## Work function and surface energy for a set of films with (100) faces

Calculations with PBE in GPAW were carried out for 15 films with (100) faces. The table gives the resulting work function and surface energy.

```
crystal        crystal structure    film  work function (eV)  surface energy (J/m²)
FeMoAs2(100)              Pmn2_1   5.0 Å               4.871                    1.1
MnGeSn(100)               P4/nmm   6.5 Å               4.398                    0.6
MgZnO2(100)                 Pmmn   4.6 Å               4.566                    1.9
Pt3W(100)                 I4/mmm   3.9 Å               5.534                    2.2
NbO2(100)                   C2/m  12.4 Å               2.933                    1.2
IrMo(100)                   Pmma  11.1 Å               4.787                    2.5
HfWO4(100)                 I-4m2   6.0 Å               3.972                    1.0
IrO2(100)               P4_2/mnm   9.1 Å               6.377                    2.0
CuAs2(100)                  Pnnm   4.7 Å               4.896                    0.8
ZrCuSiAs(100)             P4/nmm   3.7 Å               4.679                    1.4
Ti2SiC(100)               P2_1/m   9.3 Å               3.490                    1.4
Ni2Si(100)                  Pnma  10.0 Å               4.666                    1.7
TiNiSi2(100)              Pmn2_1   3.8 Å               4.516                    1.4
ScNbSi2(100)              Pmn2_1   5.5 Å               3.844                    1.7
YSc4N5(100)                 C2/m   4.7 Å               3.785                    3.1
```

The table does not suggest any clear connection between the work function and the surface energy. Of the crystals in the table, YSc4N5(100) has the highest surface energy (3.1 J/m²) and MnGeSn(100) the lowest (0.6 J/m²).

For FeMoAs2(100) and IrMo(100) the work function is 4.871 eV and 4.787 eV, nearly equal, whereas the surface energy is clearly different, 1.1 J/m² and 2.5 J/m². For the 3 entries that contain arsenic, the surface energy averages 1.1 J/m². The remaining entries average 1.7 J/m².